This table collects the maximum atomic spin moment and gap between filled and empty levels of 8 point defects in crystals that contain oxygen. Each value was calculated in VASP with HSE06. All calculations start from structures relaxed beforehand with PBEsol.

| crystal | crystal structure | defect | max. spin moment of an atom (μB) | gap between filled and empty levels (eV) |
|---|---|---|---|---|
| GeSnO4 | Cmmm | Ge vacancy, cell of 23 atoms | 0.58 | 0.0 |
| SrTiO3 | cubic perovskite | 12.5% Ce | 0.97 | 0.0 |
| Y2TaNbO8 | C2 | Ca-doped, cell of 24 atoms | 0.17 | 0.0 |
| ZnO | Imm2 | 12.5% N, −4.5% biaxial strain in the (110) plane | 0.46 | 0.4 |
| HfTi3O8 | P2 | Ti vacancy (site 1 of 3), cell of 23 atoms | 0.71 | 0.8 |
| CuCrO2 | C2/m | O interstitial, cell of 33 atoms | 2.89 | 1.2 |
| HfGeO4 | P6_3mc | H-doped, cell of 36 atoms | 0.38 | 1.8 |
| Si3GeO8 | C2/m | 12.5% N | 0.60 | 2.5 |

Within this set, the gap between filled and empty levels does not follow the maximum atomic spin moment in any clear way. The largest maximum atomic spin moment in the table belongs to the O interstitial in CuCrO2 (2.89 μB), the smallest to Ca-doped Y2TaNbO8 (0.17 μB).